## Crystals that contain carbon: band gap, effective hole mass and effective electron mass

Listed are 12 crystals that contain carbon with their band gap, effective hole mass and effective electron mass, as calculated with LDA in GPAW. Before these calculations, the structures were relaxed with r2SCAN.

| crystal | structure | band gap (eV) | hole mass (mₑ) | electron mass (mₑ) |
|---|---|---|---|---|
| TiSiC2 | Pmc2_1 | 0.441 | 0.55 | 1.063 |
| GeC3O8 | C2 | 4.284 | 2.01 | 0.906 |
| ZrSi5C6 | P3m1 | 0.881 | 0.89 | 0.828 |
| Ti3Si5C8 | P-4 | 0.950 | 1.41 | 0.675 |
| HfTi2SiC4 | P3m1 | 0.674 | 1.40 | 0.637 |
| ZrSiC2 | R3m | 0.941 | 0.79 | 0.497 |
| SnC7 | P-43m | 1.512 | 0.37 | 0.477 |
| Hf3Si5C8 | P-4 | 0.430 | 0.79 | 0.474 |
| Zr3Si5C8 | P-4 | 0.318 | 0.71 | 0.438 |
| Ge7C5 | R3 | 0.480 | 0.29 | 0.332 |
| Al4SeC2S | I-4 | 1.412 | 0.43 | 0.311 |
| Al3Ga5C6 | Pm | 0.589 | 0.48 | 0.239 |

The effective electron mass ranges from 0.239 mₑ for Al3Ga5C6 to 1.063 mₑ for TiSiC2. The effective hole mass broadly follows the effective electron mass: crystals whose effective electron mass is larger mostly have a larger effective hole mass. Although the effective electron mass of TiSiC2 is larger than that of HfTi2SiC4 (1.063 mₑ against 0.637 mₑ), its effective hole mass is smaller (0.55 mₑ against 1.40 mₑ). The 3 crystals that contain titanium have a mean effective electron mass of 0.792 mₑ, the others one of 0.500 mₑ.